**Crystals that contain niobium: bulk modulus, shear modulus and formation energy**

Calculations with PET-MAD-S 1.6, performed in UPET 0.3.1, provide the bulk modulus, shear modulus and formation energy of the 13 crystals that contain niobium gathered in the following table.

\begin{tabular}{lrrrr}
\hline
crystal & structure & bulk modulus (GPa) & shear modulus (GPa) & formation energy (eV/atom) \\
\hline
ZrTaNbN3 & C2/m & 238 & 90.46 & -1.3725 \\
NbAl2Ru3 & P-3m1 & 211 & 120.60 & -0.7514 \\
Nb2C & CdI2 type & 203 & 58.55 & -0.6144 \\
Hf3Nb5C7N & Amm2 & 262 & 173.31 & -0.9740 \\
Nb2AsP & P-6m2 & 163 & 109.66 & -0.9623 \\
Ta2Nb3N5 & Amm2 & 268 & 211.02 & -1.3671 \\
NbRuGe & P-6m2 & 190 & 62.22 & -0.4022 \\
NbWSi3Ge & Pm & 172 & 155.91 & -0.2889 \\
TaNbAsN & Cm & 216 & 142.92 & -0.8078 \\
NbAl2Ir & P4/mmm & 182 & 55.42 & -0.5824 \\
Ta2Nb3P5 & R-3m & 154 & 56.35 & -0.6030 \\
TaNbC2 & Pm & 236 & 127.19 & -0.7198 \\
Ta2Nb3N5 & Cm & 280 & 212.85 & -1.3699 \\
\hline
\end{tabular}

Among these crystals, NbWSi3Ge has the highest formation energy, at -0.2889 eV/atom, while ZrTaNbN3 has the lowest, at -1.3725 eV/atom. On the whole, the bulk modulus is lower where the formation energy is higher, although the trend is not strict. An example of an exception is provided by Nb2C and Nb2AsP. The formation energy is higher for Nb2C (-0.6144 eV/atom) than for Nb2AsP (-0.9623 eV/atom), but the bulk modulus is higher for Nb2C, at 203 GPa against 163 GPa.

These results do not establish that each crystal can actually be made. Some of the structures considered exist only on paper.